Listed below are 13 crystals of three elements with their formation energy and mean nearest-neighbour distance. These are calculated values, obtained with MACE-MPA-0 in MACE 0.3.16.

```
crystal,structure,formation energy (eV/atom),mean nearest-neighbour distance (Å)
LuAlO3,Imma,-3.4734,1.9550
PtRhO4,Cmmm,-0.7762,2.0012
GeSn5O6,Cm,-1.3733,2.1881
MnNiSi,Pnma,-0.5179,2.3332
Ni5Pt3Si4,P3m1,-0.5012,2.3867
CdZnS2,F-43m,-0.6999,2.4263
MnFeNi2,F-43m,0.0620,2.4636
AlGa2As3,Imm2,-0.3981,2.4766
NbCrSi,P-62m,-0.5147,2.4791
PdPtS2,P-3m1,-0.0765,2.5330
TiFeSn,half-Heusler,-0.1301,2.6002
SrRu2As2,I4/mmm,-0.6767,2.6307
Ni2AgAu,P2/m,0.2211,2.7152
```

Of the crystals in the table, Ni2AgAu has the highest formation energy, at 0.2211 eV/atom, and LuAlO3 has the lowest formation energy, at -3.4734 eV/atom. There is a general tendency for the formation energy to be higher where the mean nearest-neighbour distance is larger.

An exception can be seen in SrRu2As2, whose mean nearest-neighbour distance (2.6307 Å) is larger than that of MnFeNi2 (2.4636 Å), while its formation energy (-0.6767 eV/atom) is lower than that of MnFeNi2 (0.0620 eV/atom). Averaged over the 3 crystals that contain oxygen, the formation energy is -1.8743 eV/atom. For the remaining crystals it is -0.3232 eV/atom.